### Fermi velocity and lattice parameter a for a set of crystals with the Heusler structure

Listed here are the Fermi velocity and lattice parameter a of 13 crystals with the Heusler structure. All values were obtained from LDA calculations run in the unnamed plane-wave code.

| crystal | mean Fermi velocity (×10⁵ m/s) | a (Å) |
|---|---|---|
| Cd2AgAu | 14.791 | 6.54 |
| Mg2AgAu | 12.890 | 6.44 |
| Ca2AgAu | 6.661 | 7.07 |
| MnCo2Si | 4.391 | 5.51 |
| Al2NiW | 3.860 | 5.95 |
| AlOs2Mo | 3.699 | 6.06 |
| AlNi2Mo | 3.352 | 5.79 |
| Ti2AlMo | 3.153 | 6.23 |
| MnCo2Sb | 2.521 | 5.85 |
| AlCo2Mo | 2.089 | 5.76 |
| AlFe2Mo | 1.891 | 5.73 |
| MnGaCo2 | 1.882 | 5.57 |
| MnAlCo2 | 1.489 | 5.56 |

- On the whole, lattice parameter a increases along with Fermi velocity: where the Fermi velocity is higher, the lattice parameter a is usually larger too.
- Exceptions exist, such as MnCo2Si compared with MnCo2Sb. The Fermi velocity of MnCo2Si (4.391 ×10⁵ m/s) is higher than that of MnCo2Sb (2.521 ×10⁵ m/s), but its lattice parameter a (5.51 Å) is smaller than 5.85 Å.
- In terms of lattice parameter a, Ca2AgAu comes out on top with 7.07 Å, and MnCo2Si at the bottom with 5.51 Å.